**Point defects in crystals that contain palladium: maximum atomic spin moment and density of states near the Fermi level**

This entry collects maximum atomic spin moment and density of states near the Fermi level of 7 point defects in crystals that contain palladium. We calculated everything with r2SCAN, using VASP. The crystal structures were relaxed beforehand with PBE.

```
crystal      crystal structure                                            defect  max. spin moment of an atom (μB)  DOS within 0.4 eV of the Fermi level (states/eV per atom)
MnPd                 CsCl type                        Zn-doped, cell of 32 atoms                              4.19                                                        0.5
CdPd5Se                 P4/mmm                        Co-doped, cell of 28 atoms                              2.46                                                        0.5
MnFe2Ni7Pd2                 Pm                                          14.3% Al                              3.81                                                        0.6
NiPd                      R-3m                                            25% Cd                              0.98                                                        0.9
PdPt                    P4/mmm  25% Fe, −0.75% biaxial strain in the (001) plane                              3.56                                                        1.1
Ni2Pd                   I4/mmm                        Au-doped, cell of 27 atoms                              0.87                                                        1.1
Ni3Pd                   P4/mmm                                            25% Ag                              0.83                                                        1.2
```

Zn-doped MnPd comes out with the largest maximum atomic spin moment, 4.19 μB. The smallest maximum atomic spin moment belongs to Ni3Pd with 25% Ag, at 0.83 μB. Roughly speaking, density of states near the Fermi level runs against maximum atomic spin moment: a larger maximum atomic spin moment mostly goes with a lower density of states near the Fermi level. Compare MnFe2Ni7Pd2 with 14.3% Al with Co-doped CdPd5Se: maximum atomic spin moment is 3.81 μB and 2.46 μB, density of states near the Fermi level is 0.6 states/eV per atom and 0.5 states/eV per atom. So MnFe2Ni7Pd2 with 14.3% Al has the larger maximum atomic spin moment but the higher density of states near the Fermi level.